## Computed density, linear thermal expansion coefficient at 300 K, bulk modulus and Debye temperature for a set of crystals of space group P4/mmm

Listed below are 11 crystals of space group P4/mmm with their density, linear thermal expansion coefficient at 300 K, bulk modulus and Debye temperature, as obtained from PET-OMAD-S calculations in UPET.

```
crystal  density (g/cm³)  linear thermal expansion at 300 K (×10⁻⁶/K)  bulk modulus (GPa)  elastic Debye temperature (K)
SrCaO2             4.334                                         14.2               98.19                            512
HfTa3C4           14.244                                          5.4              287.93                            498
LuTiH4             7.476                                          7.0              103.76                            453
AlCuRh2            9.652                                         10.6              199.50                            416
YScS2              4.358                                         10.9               98.71                            408
Y2PS               4.722                                          8.0               94.26                            400
ScZrRu2            8.629                                          8.1              162.92                            378
BaCaS2             3.609                                         21.4               50.96                            315
Y2BiAs             7.066                                         14.8               64.16                            259
Mg2AgAu            8.431                                         21.4               76.70                            244
BaSrCl4            3.434                                         26.3               35.52                            200
```

In general, a higher bulk modulus goes with a higher Debye temperature in this table, although the relation does not hold for every pair. An exception to this tendency is AlCuRh2: its bulk modulus is higher than that of SrCaO2 (199.50 GPa against 98.19 GPa), yet its Debye temperature is lower (416 K against 512 K). A further exception is found for ScZrRu2 and YScS2: the bulk modulus of ScZrRu2 is higher (162.92 GPa against 98.71 GPa), yet its Debye temperature is lower (378 K against 408 K).